The density and minimum direct gap of 8 crystals of two elements were calculated with optB88-vdW in CP2K 2026.2 and are tabulated below. Mean atomic masses derive from the formulas, not from the calculations.

| crystal | density (g/cm³) | minimum direct gap (eV) | mean atomic mass (u) |
|---|---|---|---|
| Si3Sn (P-4m2) | 3.5 | 0.721 | 50.7 |
| BaO2 (I4/mmm) | 5.5 | 2.474 | 56.4 |
| LiCl (I4/mmm) | 1.8 | 5.708 | 21.2 |
| HgTe (P3_221) | 8.2 | 0.543 | 164.1 |
| PdP2 (C2/c) | 5.4 | 0.739 | 56.1 |
| CdS2 (Pa-3) | 4.5 | 1.331 | 58.8 |
| ZrI4 (P2/c) | 4.7 | 1.857 | 119.8 |
| HfO2 (fluorite) | 10.8 | 4.033 | 70.2 |

The density broadly follows the mean atomic mass: crystals whose mean atomic mass is higher mostly have a higher density. The tendency does not hold for CdS2 and PdP2: the mean atomic mass of CdS2 is higher (58.8 u against 56.1 u), while its density is lower (4.5 g/cm³ against 5.4 g/cm³). The lower density of CdS2 compared with PdP2 comes from its larger volume per atom, 21.890 Å³ against 17.249 Å³, which outweighs the greater mass of its atoms. The comparison of ZrI4 with BaO2 also runs counter to the tendency. The mean atomic mass of ZrI4 is higher (119.8 u against 56.4 u), while its density (4.7 g/cm³) is lower than that of BaO2 (5.5 g/cm³). That ZrI4 is less dense than BaO2 while having heavier atoms follows from its volume per atom, 41.891 Å³ against 16.966 Å³. LiCl has the lowest density (1.8 g/cm³), and HfO2 the highest (10.8 g/cm³).